### Volume per atom, density, band gap and net spin moment per atom for a set of crystals that contain oxygen

We calculated the volume per atom, density, band gap and net spin moment per atom for 7 crystals that contain oxygen and collected the results in the table below. The method was PBE, and the program was the unnamed code.

| crystal | structure | volume per atom (Å³) | density (g/cm³) | band gap (eV) | net moment per atom (μB) |
|---|---|---|---|---|---|
| TiVO4 | I4_1md | 10.4 | 4.34 | 0.0 | 0.17 |
| FeGeO3 | C2/c | 12.2 | 4.80 | 0.0 | 0.80 |
| SrCrO3 | cubic perovskite | 11.3 | 5.53 | 0.0 | 0.00 |
| YVO3 | cubic perovskite | 11.2 | 5.58 | 0.0 | 0.23 |
| BaSrRu2O6 | Amm2 | 12.9 | 6.72 | 0.0 | 0.10 |
| LaCoO3 | R-3c | 11.4 | 7.15 | 0.0 | 0.26 |
| BaEu3O4 | Pm-3m | 17.7 | 7.71 | 0.0 | 2.62 |

When we sorted the crystals by volume per atom, the density mostly rose along with it: where the volume per atom was larger, the density was usually higher too. Not all crystals followed this. Compared with YVO3, FeGeO3 had a larger volume per atom, 12.2 Å³ against 11.2 Å³, and still a lower density, 4.80 g/cm³ against 5.58 g/cm³. Mean atomic mass divided by volume per atom gives the density. In the units we used, u for mass and Å³ for volume, a factor of 1.6605 turned this into g/cm³. The volume per atom alone did not fix the density. For example, SrCrO3 (11.3 Å³) and LaCoO3 (11.4 Å³) were very close in volume per atom, but their density values, 5.53 g/cm³ and 7.15 g/cm³, were clearly apart.